Listed below are the outward shift of the neighbours, defect formation energy and maximum shift of a host atom of 11 point defects in crystals that contain copper, as calculated with PBEsol in VASP.

| crystal | crystal structure | defect | mean outward shift of neighbours (Å) | defect formation energy (eV) | max. shift of a host atom (Å) |
|---|---|---|---|---|---|
| MgCuSn | half-Heusler | Mg-on-Sn antisite, cell of 24 atoms | 0.05 | 0.849 | 0.046 |
| ZnCu2SiSe4 | I-4 | Zn-on-Cu antisite (site 2 of 2), cell of 32 atoms | 0.06 | 0.585 | 0.068 |
| MgCu2 | cubic Laves | Mg-on-Cu antisite, cell of 24 atoms | 0.05 | 0.920 | 0.079 |
| TiCu4As2P2 | P4/mmm | As-on-Ti antisite, cell of 36 atoms | 0.06 | 3.689 | 0.091 |
| TaAl10Cu | R-3 | Al vacancy (next to 9 Al and 3 Cu), cell of 35 atoms | -0.02 | 0.316 | 0.157 |
| InCuSe2 | I-42d | Cu-on-In antisite, cell of 32 atoms | -0.20 | 1.122 | 0.206 |
| TiAl4Cu | Cmmm | Al vacancy (site 3 of 5), cell of 23 atoms | -0.02 | 0.782 | 0.210 |
| MgCuSb | I-4m2 | Cu vacancy, −1.5% biaxial strain in the (001) plane, cell of 23 atoms | -0.11 | 0.082 | 0.231 |
| GaCuI4 | I-4 | Ga-on-Cu antisite, cell of 30 atoms | 0.49 | 0.469 | 0.511 |
| NiCuPt | half-Heusler | Cu vacancy, cell of 23 atoms | -0.24 | -1.061 | 0.668 |
| Ga2CuSiN4 | P-6m2 | Si vacancy, cell of 31 atoms | 0.38 | 7.983 | 0.762 |

At the top end of the maximum shift of a host atom range stands the Si vacancy in Ga2CuSiN4 with 0.762 Å. The bottom end is the Mg-on-Sn antisite in MgCuSn with 0.046 Å. As far as this table goes, maximum shift of a host atom does not follow defect formation energy in any clear way. Defect energies refer to atoms exchanged with the pure elements, and every defect is neutral.